Volume per atom, Young's modulus and Debye temperature across crystals of space group Pm that contain palladium

Let me start with what is in the table: 16 crystals of space group Pm that contain palladium and their volume per atom, Young's modulus and Debye temperature, each value from a LAMMPS calculation with EAM.

```
crystal         volume per atom (Å³)  Young's modulus (GPa)  elastic Debye temperature (K)
Fe3Co2Ni6Pd                   11.500                    152                            374
Co2Ni8PdPt                    11.504                    180                            371
Fe2Ni8PdPt                    11.531                    167                            359
Fe3Co4Pd                      11.700                    173                            393
Fe3Co3Ni3PdPt2                11.873                    135                            300
Fe2Ni4PdPt                    11.918                    147                            322
Fe3Co3Ni3Pd2Pt                12.097                    138                            320
Co3Ni3Pd2                     12.159                    151                            350
CoNi2PdPt                     12.546                    156                            307
Co10AgPd3                     12.575                    156                            353
Fe2Ni5Pd4Pt                   12.719                    132                            299
Fe2Ni3Pd3                     12.741                    115                            296
CoNiPdPt                      12.862                    164                            301
Co10Ag3Pd                     12.889                    145                            342
Fe3Pd5                        13.699                    147                            317
CoCuAu2Pd2                    14.562                    121                            244
```

There's a trend here: go to a higher Debye temperature and the volume per atom tends to be smaller. Not every pair fits. With 342 K, Co10Ag3Pd has a higher Debye temperature than Fe3Co3Ni3PdPt2 (300 K), and still its volume per atom of 12.889 Å³ is larger than that of Fe3Co3Ni3PdPt2, 11.873 Å³. If you put Fe3Pd5 next to Fe2Ni5Pd4Pt, you see the tendency fail again. The Debye temperature of Fe3Pd5 is higher (317 K against 299 K), but its volume per atom (13.699 Å³) is larger than that of Fe2Ni5Pd4Pt (12.719 Å³). Split the table into the 11 crystals that contain nickel and the others, and the mean volume per atom is 12.132 Å³ for the first group and 13.085 Å³ for the second.